### Calculated net spin moment per atom and Fermi velocity for crystals of four elements

Table of net spin moment per atom and Fermi velocity for 7 crystals of four elements. The calculations were done in GPAW 26.7.0 with PW91. The crystal structures were relaxed beforehand with PBE. The mean atomic mass doesn't depend on the calculations at all. It follows from the formula.

```
crystal           net moment per atom (μB)  mean atomic mass (u)  mean Fermi velocity (×10⁵ m/s)
AlFePN (P3m1)                         0.92                    32                            2.66
AlCoNiIr (F-43m)                      0.55                    84                            2.54
MnFeNiCu (Pmmm)                       1.53                    58                            3.11
AlFeAsN (P3m1)                        0.91                    43                            2.94
AlCoNiCu (F-43m)                      0.27                    52                            2.30
AlCoNiRu (F-43m)                      0.51                    61                            1.90
MnFeNiPd (Pmmm)                       1.83                    69                            3.07
```

On the whole, crystals with a larger net spin moment per atom also have a higher Fermi velocity, though not every pair follows this. AlFePN and AlFeAsN don't fit this. The net spin moment per atom of AlFePN is larger (0.92 μB vs. 0.91 μB), but its Fermi velocity of 2.66 ×10⁵ m/s is lower than the 2.94 ×10⁵ m/s of AlFeAsN. The 4 crystals that contain iron have a mean Fermi velocity of 2.94 ×10⁵ m/s. For the others the mean is 2.25 ×10⁵ m/s.